Calculations with PBEsol in CP2K provide the formation energy, volume per atom and density of the 12 crystals that contain palladium compiled below.

| crystal | structure | formation energy (eV/atom) | volume per atom (Å³) | density (g/cm³) |
|---|---|---|---|---|
| TiPd3 | Cu3Au type | -0.6774 | 14.568 | 10.46 |
| TiPd | CsCl type | -0.5047 | 15.459 | 8.29 |
| PdPtS2 | I4_122 | -0.4072 | 18.587 | 8.17 |
| Ni6PdIrSi8 | Pm | -0.5719 | 12.607 | 7.21 |
| Sr2PdSe3 | Immm | -1.3090 | 26.653 | 5.38 |
| Ni3PdSi3Ge | Pm | -0.4891 | 13.011 | 7.01 |
| PdSnCl6 | R-3 | -0.6829 | 23.963 | 3.79 |
| GaPd5Pb | R3m | -0.2564 | 16.330 | 11.75 |
| Au3Pd | Pmm2 | -0.0454 | 16.394 | 17.66 |
| ZnCd2Pd | Pmm2 | -0.2131 | 17.011 | 9.68 |
| ZnPdPb2 | Pmm2 | 0.0076 | 23.899 | 10.18 |
| CoPdAsP | Pmm2 | -0.2952 | 14.445 | 7.80 |

The data show a tendency for the formation energy to be higher in crystals whose density is higher. TiPd3 and CoPdAsP depart from this tendency. TiPd3 has the higher density (10.46 g/cm³ against 7.80 g/cm³), yet its formation energy (-0.6774 eV/atom) is lower than that of CoPdAsP (-0.2952 eV/atom). Among the entries, the highest formation energy belongs to ZnPdPb2, at 0.0076 eV/atom, and the lowest to Sr2PdSe3, at -1.3090 eV/atom.